Below are 7 crystals of space group I4/mmm. For each one the table gives the volume per atom and density of states near the Fermi level, as calculated with r2SCAN in VASP 6.6.1.

\begin{tabular}{lrr}
\hline
crystal & volume per atom (Å³) & DOS within 0.2 eV of the Fermi level (states/eV per atom) \\
\hline
Sm2TeO2 & 20.855 & 1.3 \\
BaNi2As2 & 20.080 & 0.7 \\
LaN2 & 14.412 & 0.6 \\
Ta2S5 & 33.903 & 0.4 \\
Zr2Hf2NbN5 & 11.580 & 0.3 \\
Cu2AgPt & 13.860 & 0.3 \\
ZrHf4C5 & 12.561 & 0.1 \\
\hline
\end{tabular}

There is a general tendency for the volume per atom to be larger in crystals whose density of states near the Fermi level is higher. Exceptions exist. For BaNi2As2, the density of states near the Fermi level is 0.7 states/eV per atom and the volume per atom 20.080 Å³, for Ta2S5 they are 0.4 states/eV per atom and 33.903 Å³, so the density of states near the Fermi level of BaNi2As2 is higher while its volume per atom is smaller. At the top end of the volume per atom range sits Ta2S5 with 33.903 Å³, and at the bottom end sits Zr2Hf2NbN5 with 11.580 Å³.